Below are 16 crystals of four elements with their Young's modulus, longitudinal speed of sound and Debye temperature, each calculated in MACE 0.3.16 using MACE-MPA-0.

| crystal | structure | Young's modulus (GPa) | longitudinal speed of sound (km/s) | elastic Debye temperature (K) |
|---|---|---|---|---|
| MgCd4Te4S | Cm | 35 | 3.294 | 167 |
| MnZnCd2Te4 | Cm | 37 | 3.279 | 168 |
| Zn2Hg2SeS3 | R3m | 54 | 3.672 | 211 |
| MgSnAsP | R3m | 38 | 4.131 | 212 |
| NaLiAg2O2 | C2/c | 49 | 3.843 | 255 |
| Zr2GaBiTe2 | P-4m2 | 119 | 4.168 | 275 |
| Ga5As2P2N | R3m | 79 | 4.909 | 307 |
| HfTaCo4Ge4 | Cmmm | 153 | 5.063 | 322 |
| Ta3CoPd2Ge3 | Amm2 | 194 | 4.800 | 325 |
| Al5SbAs2P2 | I-4m2 | 95 | 6.221 | 385 |
| Li5MoAs2N | P4/mmm | 91 | 5.299 | 419 |
| HfCd2SnO6 | P4/m | 195 | 5.810 | 435 |
| TaNbCo5Ru | Pmm2 | 276 | 5.888 | 442 |
| Sr3Zr2SnO9 | P4/mmm | 216 | 6.962 | 540 |
| Li2TaNbO6 | P4/m | 228 | 6.970 | 599 |
| Ti5NbC2N2 | C2 | 277 | 8.186 | 649 |

Of all entries, MgCd4Te4S shows the lowest Young's modulus, 35 GPa, and Ti5NbC2N2 the highest Young's modulus, 277 GPa. A higher Debye temperature mostly goes with a higher Young's modulus. Compare Li5MoAs2N with HfTaCo4Ge4: the Debye temperature of Li5MoAs2N is higher at 419 K (against 322 K), but its Young's modulus of 91 GPa is lower than the 153 GPa of HfTaCo4Ge4. Averaged over the 3 crystals that contain niobium, the Young's modulus is 260 GPa. The others average 104 GPa.